For 6 crystals of space group I-4 that contain oxygen, the table gives volume per atom, density and effective electron mass as calculated with PBEsol in the unnamed plane-wave code. The formula alone fixes the mean atomic mass, so it is not a result of the calculations.

| crystal | volume per atom (Å³) | mean atomic mass (u) | density (g/cm³) | electron mass (mₑ) |
|---|---|---|---|---|
| SrHfTiPbO6 | 12.8 | 62 | 8.04 | 0.803 |
| ZrHf2TiO8 | 10.8 | 52 | 7.98 | 2.904 |
| SrCaTiPbO6 | 12.8 | 48 | 6.23 | 0.415 |
| Zr2GeSnO8 | 10.9 | 42 | 6.36 | 0.595 |
| LiAgB2O4 | 8.4 | 25 | 4.92 | 0.548 |
| AlPO4 | 15.7 | 20 | 2.16 | 0.563 |

A higher density tends to go with a larger effective electron mass. One exception is SrCaTiPbO6. Its density is higher than that of AlPO4, 6.23 g/cm³ against 2.16 g/cm³, but its effective electron mass is smaller, 0.415 mₑ against 0.563 mₑ. At 2.904 mₑ, the effective electron mass of ZrHf2TiO8 is the largest in the table. At 0.415 mₑ, that of SrCaTiPbO6 is the smallest.